**Table of maximum gap near the Fermi level and maximum atomic spin moment for point defects in crystals that contain cadmium**

This section reports calculated values of the maximum gap near the Fermi level and maximum atomic spin moment for 7 point defects in crystals that contain cadmium. All calculations were carried out in VASP 6.6.1 at the HSE06 level. All calculations used structures that had previously been relaxed with r2SCAN.

```
crystal     crystal structure                                      defect  max. gap near the Fermi level (eV)  max. spin moment of an atom (μB)
Mg2Zn2CdO5                 Cm  Zn vacancy (site 1 of 2), cell of 29 atoms                                 1.9                               0.6
CdSe                 wurtzite                                    12.5% Ti                                 1.1                               1.6
RbCdF3       cubic perovskite                 F vacancy, cell of 39 atoms                                 3.4                               0.1
CdS                  wurtzite           Cd interstitial, cell of 37 atoms                                 1.1                               0.0
Cd5HgSe5S                  R3                  Sb-doped, cell of 48 atoms                                 0.8                               0.4
Cd6SnO8                 Fm-3m            O interstitial, cell of 31 atoms                                 1.3                               0.0
Cd2HgF6                 P-3m1                  Cu-doped, cell of 36 atoms                                 3.7                               0.8
```

No clear relation between maximum gap near the Fermi level and maximum atomic spin moment can be seen in this table.